Sheets that contain germanium compared by ionisation energy, electron affinity and minimum direct gap

The table lists the ionisation energy, electron affinity and minimum direct gap of 6 sheets that contain germanium, all calculated with LDA in PySCF 2.15.1. The crystal structures were relaxed beforehand with rev-vdW-DF2, a different method from the one used here.

```
crystal                   form  ionisation energy (eV)  electron affinity (eV)  minimum direct gap (eV)
Ge2Sb2S5              2 layers                    5.42                    5.02                     0.40
GeSnBi4Te8            2 layers                    5.15                    4.59                     0.56
GeI2                  4 layers                    6.13                    4.20                     2.01
GeSnO2            single layer                    5.68                    4.08                     2.13
GeSb2Te4              2 layers                    3.96                    3.66                     0.35
GeC         parallel, C over C                    4.64                    3.35                     1.29
```

Crystals with a higher ionisation energy tend to have a larger minimum direct gap as well, though not in every case. Take Ge2Sb2S5 and GeC: the ionisation energy is higher for Ge2Sb2S5 (5.42 eV against 4.64 eV), but the minimum direct gap is smaller (0.40 eV against 1.29 eV). The ionisation energy spans from GeSb2Te4, at 3.96 eV, to GeI2, at 6.13 eV.